# Mean nearest-neighbour distance and surface energy for a set of films with (100) faces that contain germanium

Below are 11 films with (100) faces that contain germanium with their mean nearest-neighbour distance and surface energy, all computed with PET-OMAD-S using UPET 0.3.1.

```
crystal          crystal structure    film  mean nearest-neighbour distance (Å)  surface energy (J/m²)
Sc2GeTe4(100)                I-4m2   5.9 Å                                 2.76                  0.237
GeSnO4(100)                P-42_1m   4.6 Å                                 1.81                  0.899
CaBe2Ge2(100)               P4/nmm  10.1 Å                                 2.44                  0.970
LaIrGe3(100)                  I4mm   6.6 Å                                 2.57                  0.987
Si4GeC(100)                   Imm2   3.6 Å                                 2.06                  1.007
Pt2SiGe(100)                Pmn2_1   3.6 Å                                 2.42                  1.165
Pt3Ge2(100)                   Cmcm   7.1 Å                                 2.47                  1.213
YAlGe(100)                    Cmcm   8.1 Å                                 2.74                  1.270
Si2GeC(100)                 Pmn2_1   6.9 Å                                 1.98                  1.312
HfNiGe2(100)                Pmn2_1   7.8 Å                                 2.46                  1.425
TiTaSi2Ge2(100)                 C2   6.5 Å                                 2.57                  1.897
```

A plot of surface energy against mean nearest-neighbour distance for these crystals would show scatter rather than a trend. The highest surface energy belongs to TiTaSi2Ge2(100), at 1.897 J/m², and the lowest surface energy to Sc2GeTe4(100), at 0.237 J/m².